Calculated band gaps of crystals of space group Cm

Using GPAW with RPBE, we obtained the band gaps of 9 crystals of space group Cm, listed below. All structures had been relaxed with PBE before these calculations. Mean atomic masses are taken from the chemical formulas rather than from the calculations.

```
crystal	mean atomic mass (u)	band gap (eV)
Hf2Ta3WC6	96.31	0.0
Hf2Ta3MoC6	88.99	0.0
Hf2Ta3CrC6	85.32	0.0
Ga2In4As3P3	76.37	0.0
Ge3TeSeS	76.09	0.6
AlGa2InSe6	75.51	0.8
GaInN2	53.14	0.4
K4P3Br3	48.90	1.9
Sc2HfSiO7	37.13	4.5
```

For the 3 crystals that contain carbon, the band gap averages 0.0 eV. The other crystals average 1.4 eV. Crystals with a higher mean atomic mass tend to have a smaller band gap. Compare Ge3TeSeS and GaInN2: the mean atomic mass is higher for Ge3TeSeS (76.09 u against 53.14 u), while the band gap of Ge3TeSeS is larger (0.6 eV against 0.4 eV). With RPBE, calculated band gaps tend to come out smaller than measured values. Not all of these crystals are known to be makeable, since calculations of this kind cannot show that, and some exist only on paper.